# Crystals of space group P6/mmm that contain zinc: calculated lattice parameter a and density

For this numerical experiment the lattice parameter a and density of 11 crystals of space group P6/mmm that contain zinc were calculated with PET-OMat-S, using UPET, and the results are collected in the following table.

```
crystal   a (Å)  density (g/cm³)
Hf4Zn3   5.2563           11.702
Zn2Bi    4.4329            8.354
ZnCo     4.8806            7.106
LaZn3C2  5.3914            7.061
Zn       4.4616            7.027
LaZn5    5.4340            7.011
TbYZn4   4.4526            6.878
YZn3C2   5.2081            6.491
ScZn3C2  5.1391            5.869
CaZn5    5.3809            5.681
Li2Zn    4.4601            2.878
```

Within the table, LaZn5 has the largest lattice parameter a, at 5.4340 Å, while Zn2Bi has the smallest, at 4.4329 Å. Across this table, the lattice parameter a and the density show no clear relation to each other.